**How crystals that contain iron compare in degree of spin polarisation near the Fermi level, density of states near the Fermi level and maximum atomic spin moment**

What follows are the calculated degree of spin polarisation near the Fermi level, density of states near the Fermi level and maximum atomic spin moment of 11 crystals that contain iron. The method was optB86b-vdW, and the program was VASP 6.6.1. These calculations start from structures relaxed with PBEsol. The mean atomic mass is not a computed result. It follows directly from each formula.

| crystal | degree of spin polarisation (%) | DOS within 0.2 eV of the Fermi level (states/eV per atom) | max. spin moment of an atom (μB) | mean atomic mass (u) |
|---|---|---|---|---|
| Fe3Co2Pd (P-3m1) | 76 | 1.1 | 2.737 | 65 |
| AlFeCo3Pd3 (P-4m2) | 57 | 0.9 | 2.929 | 72 |
| Sr3Fe2O5 (Immm) | 70 | 0.5 | 2.283 | 45 |
| MnFe5Co2NiPt (Pm) | 23 | 1.0 | 2.702 | 71 |
| Fe2B (I4/mcm) | 13 | 0.8 | 1.706 | 41 |
| LaFeO3 (cubic perovskite) | 67 | 0.5 | 2.271 | 49 |
| Fe2O3 (R-3c) | 100 | 0.8 | 0.930 | 32 |
| FePd3 (R-3m) | 24 | 1.0 | 2.955 | 94 |
| Mn2Fe2Co (C2/m) | 13 | 1.4 | 2.146 | 56 |
| Fe2MoB4 (Immm) | 61 | 0.5 | 0.708 | 36 |
| AlFeCu3Pd3 (P-4m2) | 62 | 0.6 | 3.040 | 74 |

Crystals with a larger maximum atomic spin moment tend to have a higher mean atomic mass as well. The tendency does not hold for Sr3Fe2O5 and Mn2Fe2Co. Of the two, Sr3Fe2O5 has the larger maximum atomic spin moment, at 2.283 μB compared with 2.146 μB. But its mean atomic mass of 45 u is lower than the 56 u of Mn2Fe2Co. Split the table in two. The 4 crystals that contain palladium average 2.915 μB in maximum atomic spin moment, and the remaining ones average 1.821 μB.